Listed are 14 crystals that contain tin together with their mean nearest-neighbour distance and minimum direct gap. The values were calculated in the unnamed plane-wave code with r2SCAN+rVV10.

| crystal | structure | mean nearest-neighbour distance (Å) | minimum direct gap (eV) |
|---|---|---|---|
| SnPb4S5 | I4/mmm | 2.924 | 0.2 |
| ZnSnSe2 | P-6m2 | 2.544 | 0.8 |
| AlSnTe3 | P-31m | 2.773 | 1.1 |
| GeSnSeS | Pm | 2.560 | 1.1 |
| PtSnS4 | Imma | 2.422 | 1.3 |
| PtSnSeS3 | P3m1 | 2.504 | 1.7 |
| GeSn3O8 | C2/m | 1.956 | 1.8 |
| SnPb3O4 | I4mm | 2.236 | 2.2 |
| SnPS3 | Pc | 2.162 | 2.3 |
| SnPbCl4 | P4/nmm | 2.763 | 2.6 |
| HfSnO4 | Cmmm | 2.065 | 3.1 |
| MgSnO3 | R-3 | 2.033 | 3.7 |
| Mg4SiGeSn2O12 | R3 | 1.906 | 3.8 |
| BaSrHfSnO6 | Pmmm | 2.218 | 4.4 |

Among the crystals listed, SnPb4S5 has the largest mean nearest-neighbour distance, at 2.924 Å, and Mg4SiGeSn2O12 the smallest, at 1.906 Å. The mean nearest-neighbour distance and the minimum direct gap tend to move in opposite directions: where the mean nearest-neighbour distance is larger, the minimum direct gap is mostly smaller.

SnPbCl4 and PtSnS4 illustrate that the relation is not strict: SnPbCl4 has the larger mean nearest-neighbour distance of the two (2.763 Å against 2.422 Å), yet the larger minimum direct gap (2.6 eV against 1.3 eV). Although the mean nearest-neighbour distance of SnPb3O4 (2.236 Å) is close to that of BaSrHfSnO6 (2.218 Å), their minimum direct gap values, 2.2 eV and 4.4 eV, are distinctly different.